## A table of crystals of the CsCl type that contain copper with their lattice parameter a and formation energy

Calculations with SevenNet-0 in SevenNet give the lattice parameter a and formation energy for the 6 crystals of the CsCl type that contain copper in the table below.

| crystal | a (Å) | formation energy (eV/atom) |
|---|---|---|
| NiCu | 2.831 | 0.05 |
| CoCu | 2.841 | 0.23 |
| LiCu | 2.933 | 0.02 |
| AlCu | 2.986 | -0.19 |
| CuPd | 3.016 | -0.13 |
| TiCu | 3.080 | -0.09 |

The formation energy is highest for CoCu, at 0.23 eV/atom, and lowest for AlCu, at -0.19 eV/atom. If we compare two crystals, the one with the higher formation energy will in most cases have the smaller lattice parameter a. One exception: TiCu has a higher formation energy than AlCu (-0.09 eV/atom against -0.19 eV/atom), while its lattice parameter a is larger (3.080 Å against 2.986 Å).